Calculations with PET-OMat-S+D3(BJ) in UPET 0.3.1 gave the density and volume per atom listed here for 6 crystals of space group P2_1/c.

\begin{tabular}{lrr}
\hline
crystal & density (g/cm³) & volume per atom (Å³) \\
\hline
CsInTe3 & 5.15 & 40.6 \\
IrBi2 & 13.62 & 24.8 \\
H3CBr & 2.30 & 13.7 \\
H3CCl & 1.31 & 12.8 \\
H3CF & 1.23 & 9.2 \\
NaBH4O4 & 1.97 & 8.6 \\
\hline
\end{tabular}

Across the table, the density tends to be higher in crystals whose volume per atom is larger. CsInTe3 departs from this pattern relative to IrBi2. Its volume per atom is larger, 40.6 Å³ against 24.8 Å³, while its density is lower, 5.15 g/cm³ against 13.62 g/cm³. Density is the mean atomic mass divided by the volume per atom. With mass in u and volume in Å³, multiplying by 1.6605 gives g/cm³. Of all entries, IrBi2 has the highest density (13.62 g/cm³) and H3CF the lowest (1.23 g/cm³). The 3 crystals that contain carbon have a mean density of 1.61 g/cm³, the others one of 6.91 g/cm³. The series H3CF 1.23 g/cm³, H3CCl 1.31 g/cm³, H3CBr 2.30 g/cm³ shows the density rising at every step down the group.